Below, 11 crystals of space group R3m that contain oxygen are listed together with their minimum optical phonon frequency, formation energy and mean nearest-neighbour distance, which were obtained from SevenNet-l3i5+D3(BJ) calculations in SevenNet.

```
crystal     min. optical phonon at Γ (cm⁻¹)  formation energy (eV/atom)  mean nearest-neighbour distance (Å)
Sn3CO8                                 −209                      −0.945                                1.685
MgCd4O5                                  30                      −1.309                                2.143
In2O3                                    88                      −1.566                                2.141
BaPbSO                                   21                      −1.600                                2.737
AlInCdO4                                 68                      −1.938                                2.006
MgGaInO4                                 96                      −2.085                                1.996
Ti3CO8                                 −172                      −2.350                                1.623
CsLiTaNbO6                               93                      −2.421                                2.020
Al2O3                                   220                      −3.010                                1.872
Sc2O3                                   126                      −3.492                                2.052
LuScO3                                  114                      −3.630                                2.085
```

The lowest formation energy was calculated for LuScO3 and the highest for Sn3CO8, with values of −3.630 eV/atom and −0.945 eV/atom respectively. Crystals with a higher formation energy tend to have a lower minimum optical phonon frequency. An exception is found in In2O3 and Ti3CO8: the formation energy of In2O3 is higher (−1.566 eV/atom against −2.350 eV/atom), yet its minimum optical phonon frequency is higher (88 cm⁻¹ against −172 cm⁻¹). A deviation of the same kind is observed for Al2O3 relative to LuScO3. The formation energy of Al2O3 is higher, at −3.010 eV/atom against −3.630 eV/atom, but a higher minimum optical phonon frequency is obtained for it (220 cm⁻¹ against 114 cm⁻¹). Negative values in the phonon table denote imaginary frequencies, which indicate that the structure is not stable in this form.